# Table of crystals that contain zinc with band gap and effective electron mass

We calculate band gap and effective electron mass for 6 crystals that contain zinc with TM, running VASP, and list the results below. Before these calculations, another method, HSE06, relaxes the crystal structures. Mean atomic mass needs no calculation. The formula fixes it.

\begin{tabular}{lrrr}
\hline
crystal & band gap (eV) & mean atomic mass (u) & electron mass (mₑ) \\
\hline
ZnSe (zinc blende) & 1.5 & 72 & 0.11 \\
ZnAlSbTe (R3m) & 1.4 & 85 & 0.13 \\
Zn2SeS (P-4m2) & 1.7 & 60 & 0.15 \\
Mg2ZnCdSe4 (I-42m) & 1.9 & 68 & 0.16 \\
ZnS (zinc blende) & 2.2 & 49 & 0.18 \\
ZnBeTe2 (I-42d) & 2.0 & 82 & 0.35 \\
\hline
\end{tabular}

The effective electron mass spans from 0.11 mₑ for ZnSe to 0.35 mₑ for ZnBeTe2. The table shows the band gap mostly following the effective electron mass: larger effective electron mass, larger band gap. Compare ZnAlSbTe with ZnSe: the effective electron mass of ZnAlSbTe is larger (0.13 mₑ against 0.11 mₑ), and still its band gap is smaller, at 1.4 eV against 1.5 eV.